**Crystals of three elements, effective hole mass, minimum direct gap and effective electron mass**

Calculated effective hole mass, minimum direct gap and effective electron mass for 8 crystals of three elements (r2SCAN+rVV10, VASP). The mean atomic mass needs no calculation beyond the formula.

```
crystal,structure,hole mass (mₑ),minimum direct gap (eV),mean atomic mass (u),electron mass (mₑ)
Cd5TeSe4,I-4m2,0.2,0.86,100.55,0.09
ZnCdTe2,P-3m1,0.3,0.60,108.25,0.15
CdSn5S6,Pm,0.3,0.90,74.86,0.37
ScAlN2,R-3m,0.5,3.00,24.99,0.38
HfPtS4,C2/m,1.0,1.07,83.64,0.40
CrWO6,Amm2,1.5,1.86,41.48,0.60
Sc4GeTe7,P-3m1,0.4,1.21,95.47,0.66
LaScO3,P3m1,2.0,4.19,46.37,1.02
```

The largest minimum direct gap in the table is that of LaScO3 (4.19 eV), the smallest that of ZnCdTe2 (0.60 eV). Most crystals with a larger minimum direct gap have a larger effective hole mass too, but the trend is not strict.

Compare Cd5TeSe4 with ZnCdTe2: Cd5TeSe4 has the larger minimum direct gap (0.86 eV against 0.60 eV) but the smaller effective hole mass (0.2 mₑ against 0.3 mₑ). The 3 crystals that contain scandium have a mean minimum direct gap of 2.80 eV, the others one of 1.06 eV.